**Crystals of space group R-3m compared by effective hole mass, volume per atom, density and effective electron mass**

The table covers 12 crystals of space group R-3m. Each row gives effective hole mass, volume per atom, density and effective electron mass as calculated with r2SCAN, using VASP.

| crystal | hole mass (mₑ) | volume per atom (Å³) | density (g/cm³) | electron mass (mₑ) |
|---|---|---|---|---|
| CsICl2 | 1.5 | 36.11 | 3.8 | 1.1 |
| CsPt2Te3 | 0.8 | 33.89 | 7.4 | 0.3 |
| ScAuTe2 | 0.3 | 32.76 | 6.3 | 0.3 |
| LiBiSe2 | 1.1 | 24.20 | 6.4 | 0.2 |
| Na2CdSe2O6 | 4.6 | 14.63 | 4.3 | 0.7 |
| Y6ScInN8 | 0.7 | 14.00 | 6.0 | 0.3 |
| Ti3Cd2O8 | 2.0 | 12.81 | 5.0 | 0.5 |
| Sr3P2O8 | 2.1 | 12.80 | 4.5 | 0.5 |
| LuAl2CNO | 0.4 | 11.83 | 6.3 | 0.4 |
| ZrGe5N8 | 0.4 | 10.67 | 6.3 | 0.2 |
| Al4InN5 | 0.8 | 9.09 | 5.3 | 0.5 |
| AlBN2 | 0.7 | 6.78 | 4.0 | 0.4 |

On the whole, the density falls as the effective electron mass rises: where the effective electron mass is larger, the density tends to be lower. Against this tendency, CsPt2Te3 has a larger effective electron mass than ZrGe5N8 (0.3 mₑ against 0.2 mₑ) and yet a higher density (7.4 g/cm³ against 6.3 g/cm³). The density is highest for CsPt2Te3, at 7.4 g/cm³, and lowest for CsICl2, at 3.8 g/cm³.